**The gap between filled and empty levels and change in volume per atom of manganese-doped crystals**

This table covers 11 manganese-doped crystals. For each, the gap between filled and empty levels and change in volume per atom were computed with PBEsol. The unnamed code was used.

| crystal | crystal structure | defect | gap between filled and empty levels (eV) | change in volume (%) |
|---|---|---|---|---|
| ScVO4 | I4_1/a | Mn-doped, cell of 24 atoms | 0.99 | -0.35 |
| FeAs2 | Pnnm | Mn-doped, cell of 24 atoms | 0.00 | 0.59 |
| MgGeO3 | R-3 | Mn-doped, cell of 40 atoms | 1.28 | 0.82 |
| Cu2ZnSnS4 | I-4 | Mn-doped, cell of 32 atoms | 0.00 | 0.29 |
| ZnO | zinc blende | Mn-doped, cell of 54 atoms | 0.00 | 0.32 |
| ScFeBi2O6 | R3 | Mn-doped, cell of 40 atoms | 0.04 | -0.21 |
| ZnCdSeS | Pmm2 | Mn-doped, +0.75% biaxial strain in the (100) plane, cell of 32 atoms | 0.69 | 0.30 |
| Si2N2O | Cmc2_1 | Mn-doped, cell of 40 atoms | 0.38 | 0.80 |
| MgZn4CdO6 | Cm | Mn-doped, cell of 24 atoms | 0.00 | 0.72 |
| Cd2TeS | P3m1 | Mn-doped, +3% biaxial strain in the (0001) plane, cell of 36 atoms | 0.14 | -0.62 |
| CdSiP2 | I-42d | Mn-doped, cell of 40 atoms | 0.81 | -0.91 |

In this table, no clear relation is seen between change in volume per atom and gap between filled and empty levels. At the top of the range in change in volume per atom stands Mn-doped MgGeO3, with 0.82 %. At the bottom stands Mn-doped CdSiP2, with -0.91 %.